Calculated formation energies for crystals that contain indium

The table lists the formation energies of 7 crystals that contain indium, calculated with PBEsol in Quantum ESPRESSO 7.5. Unlike the other columns, the mean atomic mass was derived from the formula rather than calculated.

```
crystal      structure  formation energy (eV/atom)  mean atomic mass (u)
YAl3Ga3InN8         Pm                     -0.9038                    38
In3BN4              Pm                     -0.0158                    51
LiHf2InO6         Pmm2                     -2.6534                    57
La4InCuO8         C2/m                     -2.6547                    62
Al3GaIn3As7        R3m                     -0.2891                    73
InWN2         P6_3/mmc                     -0.1385                    82
In2Ni2Au          P3m1                     -0.1672                   109
```

No clear relation between the mean atomic mass and the formation energy was found in this table.